# Calculated band gaps of crystals of three elements

The table below lists the band gaps of 17 crystals of three elements, calculated with r2SCANh in VASP. The crystal structures were relaxed with PBE before these calculations. No calculation is needed for the mean atomic mass, which is determined by the formula.

| crystal | structure | mean atomic mass (u) | band gap (eV) |
|---|---|---|---|
| Hg4Te3Se | R3m | 158.02 | 0.000 |
| InAlSb2 | P-4m2 | 96.33 | 1.218 |
| AlGa2Sb3 | P6_3mc | 88.62 | 0.842 |
| Y4Sb2S3 | P-43m | 77.26 | 0.589 |
| Ag2ClF | P4/mmm | 67.55 | 1.587 |
| GeSe4C | Cc | 66.75 | 2.017 |
| NaTaO3 | R-3 | 50.39 | 5.997 |
| BaMnO3 | P6_3/mmc | 48.05 | 1.929 |
| TaAsO5 | P4/nmm | 47.98 | 4.786 |
| NbSbO5 | Cc | 42.09 | 3.384 |
| AlInO3 | P6_3/mmc | 37.96 | 3.613 |
| SnSiO4 | P6_3 | 35.13 | 4.447 |
| K2ClF | P4/mmm | 33.16 | 6.544 |
| ZrSiO4 | P-4m2 | 30.55 | 3.707 |
| ZrSiO4 | Cmmm | 30.55 | 2.821 |
| ScAl3N4 | Cm | 22.74 | 4.895 |
| ScAl3N4 | Pm | 22.74 | 4.789 |

In general, a larger band gap goes with a lower mean atomic mass in this table, though not in every case. Compared with ZrSiO4 (Cmmm), NaTaO3 has the larger band gap (5.997 eV against 2.821 eV), but its mean atomic mass, 50.39 u, is higher than the 30.55 u of ZrSiO4 (Cmmm). Taking only the 4 crystals that contain antimony, the mean band gap comes to 1.508 eV. The remaining crystals give 3.626 eV.